Computed isotopically pure lattice thermal conductivity at 300 K and Debye temperature for crystals of space group P3m1

The table below lists the isotopically pure lattice thermal conductivity at 300 K and Debye temperature of 16 crystals of space group P3m1, all calculated with PBEsol in VASP.

```
crystal      lattice thermal conductivity at 300 K, single isotopes (W/(m K))  elastic Debye temperature (K)
Cd3TeS2                                                                   4.7                          187.6
MgZnTe2                                                                   7.7                          194.2
MgCd2Se3                                                                  5.1                          195.7
InCuSe2                                                                   5.1                          206.8
AlGa2InSb4                                                               11.6                          231.5
Ga3InSb2As2                                                              14.6                          260.0
Al2GaSb3                                                                 32.4                          271.6
MgZnCdS3                                                                  9.1                          281.9
Zn2CdS3                                                                  11.1                          294.5
AlInAsP                                                                  30.5                          322.7
AlIn3P4                                                                  31.0                          324.9
AlGaBAs3                                                                 25.6                          401.0
Zn2BeS3                                                                  24.5                          420.0
AlIn3N4                                                                  55.0                          430.9
Al2BP3                                                                   28.8                          598.4
AlBN2                                                                    31.6                         1070.6
```

As a rule, though not always, a crystal with a higher Debye temperature also has a higher isotopically pure lattice thermal conductivity at 300 K. The trend does not hold for Zn2BeS3 and Al2GaSb3. With 420.0 K, Zn2BeS3 has the higher Debye temperature (against 271.6 K for Al2GaSb3), but its isotopically pure lattice thermal conductivity at 300 K is lower: 24.5 W/(m K) against 32.4 W/(m K). We should keep in mind that such calculations do not show whether every one of these crystals can be made. Some are known only on paper.